Films that contain aluminium: surface energy and density of states near the Fermi level

Below are the surface energy and density of states near the Fermi level of 6 films that contain aluminium. All values were calculated with PBE in VASP.

\begin{tabular}{lrrrr}
\hline
crystal & crystal structure & film & surface energy (J/m²) & DOS within 0.2 eV of the Fermi level (states/eV per atom) \\
\hline
Al2Cu(110) & Immm & 9.0 Å & 0.690 & 0.3 \\
AlCu3(110) & Fm-3m & 6.2 Å & 1.335 & 0.3 \\
Li9Al4(110) & P-1 & 4.3 Å & 0.769 & 0.4 \\
Al2Ga(001) & Immm & 13.0 Å & 0.905 & 0.5 \\
Zr2AlN(10-10) & P6\_3/mmc & 14.1 Å & 2.179 & 0.6 \\
AlCoAg(100) & I4mm & 5.8 Å & 1.628 & 1.2 \\
\hline
\end{tabular}

Crystals with a higher surface energy mostly have a higher density of states near the Fermi level as well. AlCu3(110) goes against this tendency: its surface energy is higher than that of Li9Al4(110) (1.335 J/m² against 0.769 J/m²), yet its density of states near the Fermi level is lower (0.3 states/eV per atom against 0.4 states/eV per atom).